In this section we look at 10 crystals that contain cobalt, whose degree of spin polarisation near the Fermi level and maximum atomic spin moment were calculated with PBE in VASP and are given in the table below. The geometries entering these calculations come from a prior relaxation with PBEsol. The column for the mean atomic mass requires no calculation, as it is given by the formula of each crystal.

| crystal | structure | degree of spin polarisation (%) | max. spin moment of an atom (μB) | mean atomic mass (u) |
|---|---|---|---|---|
| CoNiPd2 | Cm | 74.80 | 1.93 | 83 |
| CoNi6Pt | P4/mmm | 72.35 | 1.78 | 76 |
| In3Co4Au | P-6m2 | 65.43 | 1.86 | 97 |
| FeCoNi2 | Pmmm | 63.75 | 2.54 | 58 |
| Fe2CoNi2 | R-3m | 57.51 | 2.44 | 58 |
| FeCoNi2 | Pmm2 | 56.85 | 2.75 | 58 |
| AlCoAu | P3m1 | 36.17 | 0.96 | 94 |
| In3CoAu2 | P3m1 | 33.98 | 1.50 | 133 |
| CoRh | R-3m | 23.72 | 1.79 | 81 |
| MnFe4Co3 | P4/mmm | 9.58 | 2.72 | 57 |

We can see a general tendency here: where the maximum atomic spin moment is larger, the mean atomic mass is mostly lower. Looking closely, CoNiPd2 and CoNi6Pt do not fit the pattern. The maximum atomic spin moment is 1.93 μB for CoNiPd2 and 1.78 μB for CoNi6Pt, while the mean atomic mass is 83 u for CoNiPd2 and 76 u for CoNi6Pt, so the mean atomic mass of CoNiPd2 is higher. The maximum atomic spin moment is largest for FeCoNi2 (Pmm2), where it reaches 2.75 μB, and smallest for AlCoAu, where it comes to 0.96 μB. If we separate out the 4 crystals that contain iron, their mean maximum atomic spin moment comes to 2.61 μB, compared with 1.64 μB for the others.